### Calculated elastic constant C11 and estimated Vickers hardness for crystals of three elements

The table holds the elastic constant C11 and estimated Vickers hardness of 6 crystals of three elements. All values are my own calculations with PW91, run in SIESTA.

| crystal | structure | C11 (GPa) | estimated Vickers hardness (GPa) |
|---|---|---|---|
| Al3As2N | I-4m2 | 166.90 | 7.20 |
| GaAlN2 | P3m1 | 334.30 | 16.46 |
| GaBP2 | R3m | 191.95 | 11.10 |
| Al3P2N | I-4m2 | 189.77 | 8.41 |
| GaAlSb2 | P3m1 | 89.21 | 4.23 |
| In2SbP | R3m | 77.84 | 3.42 |

- The estimated Vickers hardness ranges from 3.42 GPa for In2SbP to 16.46 GPa for GaAlN2.
- Sorted by estimated Vickers hardness, the crystals stand in exactly the same order as sorted by elastic constant C11.
- I get a mean estimated Vickers hardness of 10.69 GPa for the 3 crystals that contain nitrogen and 6.25 GPa for the remaining ones.